**Band gaps for a set of crystals of space group Pmm2**

This table gives band gaps for 10 crystals of space group Pmm2. None of these values are measured. They come from r2SCAN+rVV10 calculations carried out in VASP 6.6.1. We took the structures as relaxed with rev-vdW-DF2 and did not relax them again. The mean atomic mass is included for reference. It is fixed by the formula, not computed.

| crystal | band gap (eV) | mean atomic mass (u) |
|---|---|---|
| TiWMo2Se8 | 0.00 | 87.9 |
| Ni2SBr2O | 0.00 | 54.2 |
| SiSnPbC | 0.00 | 91.5 |
| Ge4Se3S | 0.54 | 69.9 |
| AlFeAs2O6 | 0.71 | 32.9 |
| TiPbSO2 | 1.01 | 63.8 |
| AlFeBi2O6 | 1.68 | 59.7 |
| Ca2TaBiO6 | 1.72 | 56.6 |
| Sr2TaBiO6 | 1.99 | 66.1 |
| Ba2TaBiO6 | 2.11 | 76.1 |

In this table there is no clear relation between the mean atomic mass and the band gap. Of the crystals in the table, 4 contain bismuth. Their mean band gap is 1.88 eV, while the others average 0.38 eV. For Ca2TaBiO6 1.72 eV, Sr2TaBiO6 1.99 eV, Ba2TaBiO6 2.11 eV, where one element moves down its group and the rest is unchanged, the band gap increases with each step.